**Films that contain copper: calculated density of states near the Fermi level and work function**

For 6 films that contain copper I computed the density of states near the Fermi level and work function with r2SCAN+D3(BJ). The calculations were carried out in GPAW, and the table summarizes the results. The structures used here had been relaxed with PBEsol in advance.

\begin{tabular}{lrrrr}
\hline
crystal & crystal structure & film & DOS within 0.2 eV of the Fermi level (states/eV per atom) & work function (eV) \\
\hline
Al2Cu(001) & Immm & 4.1 Å & 0.34 & 4.457 \\
Al5Cu7Sn2(11-20) & – & 10 Å, Sn at the surface & 0.20 & 4.417 \\
Cu3Se2(100) & P-42\_1m & 12.5 Å & 0.67 & 5.614 \\
CuF2(010) & P2\_1/c & 11.6 Å & 0.68 & 7.360 \\
CuSn(001) & – & 7 Å, Sn at the surface & 0.28 & 3.811 \\
AlCu(001) & – & 7 Å, Al at the surface & 0.46 & 4.496 \\
\hline
\end{tabular}

The work function and the density of states near the Fermi level broadly go together in this table. A larger work function usually comes with a higher density of states near the Fermi level. I find a departure from this tendency in Al5Cu7Sn2(11-20) and CuSn(001). The work function is 4.417 eV for Al5Cu7Sn2(11-20) and 3.811 eV for CuSn(001), so it is larger for Al5Cu7Sn2(11-20), yet the density of states near the Fermi level of Al5Cu7Sn2(11-20), 0.20 states/eV per atom, is lower than the 0.28 states/eV per atom of CuSn(001). Of the crystals in the table, CuF2(010) has the highest density of states near the Fermi level, 0.68 states/eV per atom, and Al5Cu7Sn2(11-20) has the lowest, 0.20 states/eV per atom.